### Calculated values: distance to the site's neighbours and change in volume per atom of point defects in crystals that contain oxygen

Below, 13 point defects in crystals that contain oxygen with their distance to the site's neighbours and change in volume per atom, each value calculated at the MACE-MPA-0 level in MACE 0.3.16.

| crystal | crystal structure | defect | mean distance to neighbours (Å) | change in volume (%) |
|---|---|---|---|---|
| Al4GeO8 | C2/m | 12.5% Zn | 1.9316 | 1.840 |
| HfTi3O8 | Cmmm | 12.5% N | 1.9972 | 3.026 |
| MnNiO3 | R-3 | 12.5% Mg | 2.0548 | -0.779 |
| NaLaZr2O6 | Imm2 | N-doped, cell of 30 atoms | 2.0684 | 0.325 |
| Mg2Zn3O5 | Imm2 | Mn-doped, cell of 30 atoms | 2.0796 | 1.214 |
| WO3 | Cmcm | 4.17% F | 2.1017 | 0.431 |
| SiGeO4 | C2 | Bi-doped, cell of 36 atoms | 2.1655 | 4.204 |
| Ti2CdNiO6 | R3 | Bi-doped, cell of 40 atoms | 2.3498 | 1.220 |
| Mg4SiGeO8 | P3m1 | 25% Ag | 2.3956 | 7.603 |
| CeO2 | fluorite | F-doped, cell of 24 atoms | 2.4357 | 1.066 |
| BaZrO3 | P6_3/mmc | P-doped, cell of 30 atoms | 2.6613 | 2.195 |
| CaO | rock salt | 3.7% Ge | 2.6671 | 3.462 |
| CsO2 | I4/mmm | Rb-doped, cell of 24 atoms | 3.0848 | -1.702 |

The largest distance to the site's neighbours in the table belongs to Rb-doped CsO2 (3.0848 Å), the smallest to Al4GeO8 with 12.5% Zn (1.9316 Å). There is no discernible trend of change in volume per atom with distance to the site's neighbours among these entries. With distance to the site's neighbours at 2.3498 Å and 2.3956 Å, Bi-doped Ti2CdNiO6 and Mg4SiGeO8 with 25% Ag are almost equal there, yet their change in volume per atom differs: 1.220 % against 7.603 %.